### Table of mean nearest-neighbour distance, minimum optical phonon frequency and shear modulus for crystals of three elements

The mean nearest-neighbour distance, minimum optical phonon frequency and shear modulus below were calculated for 13 crystals of three elements with MACE-MPA-0, using MACE.

```
crystal	structure	mean nearest-neighbour distance (Å)	min. optical phonon at Γ (cm⁻¹)	shear modulus (GPa)
InNi2Sn	Heusler	2.7390	54.84	15.6
Ge4SnPb3	Pmm2	2.7132	28.05	12.7
Fe6AuPt	P4/mmm	2.6439	81.42	53.6
TaNb4As5	C2/m	2.5930	-25.93	46.6
Nb2AsP	Cc	2.5488	119.84	102.3
TaCo3Ru2	P3m1	2.5311	49.85	71.3
TiPtSi2	Pmn2_1	2.5236	64.61	24.4
Al2CoCu3	P4mm	2.4897	116.62	48.2
Fe4CoNi	Amm2	2.4675	104.35	79.1
HfTiS4	Cmmm	2.4454	64.13	28.8
TaTeO	Cmmm	2.3135	-116.52	37.7
GeSn3C2	Cm	2.2831	51.06	29.3
MnZnO2	P3m1	2.0282	55.98	28.1
```

There is no clear link between mean nearest-neighbour distance and shear modulus here. Fe4CoNi (2.4675 Å) and HfTiS4 (2.4454 Å) hardly differ in mean nearest-neighbour distance, but their shear modulus is 79.1 GPa and 28.8 GPa.

In this table a negative frequency denotes an imaginary mode. Its presence means the structure is unstable as given.